For 12 crystals that contain silicon, the densities of states near the Fermi level were calculated at the LDA level using Quantum ESPRESSO 7.5. The results are collected in the following table. Structural relaxation was carried out separately, with PBE, prior to these calculations. The mean atomic mass column is derived from the formula of each crystal, not calculated.

| crystal | structure | mean atomic mass (u) | DOS within 0.2 eV of the Fermi level (states/eV per atom) |
|---|---|---|---|
| TiSi2 | Fddd | 34.7 | 0.376 |
| TiSi2 | Cmcm | 34.7 | 0.273 |
| Si2GeC | P3m1 | 35.2 | 0.140 |
| TiSi | Cmmm | 38.0 | 0.598 |
| CaMnSi | P4/nmm | 41.0 | 0.759 |
| ZrCoSi2 | P4/mmm | 51.6 | 0.640 |
| Ni2IrSi6 | I4/mmm | 53.1 | 0.183 |
| TiTaSi4 | F222 | 56.9 | 0.263 |
| Co3PtSi4 | R3 | 60.5 | 0.438 |
| Ta2NbVSi4 | Pmmm | 77.3 | 0.526 |
| CoPt3Si4 | Pm | 94.6 | 0.282 |
| Ni2Pt2SiGe | P-6m2 | 101.4 | 0.634 |

The density of states near the Fermi level ranges from 0.140 states/eV per atom for Si2GeC to 0.759 states/eV per atom for CaMnSi. No clear trend connects the mean atomic mass with the density of states near the Fermi level for these crystals.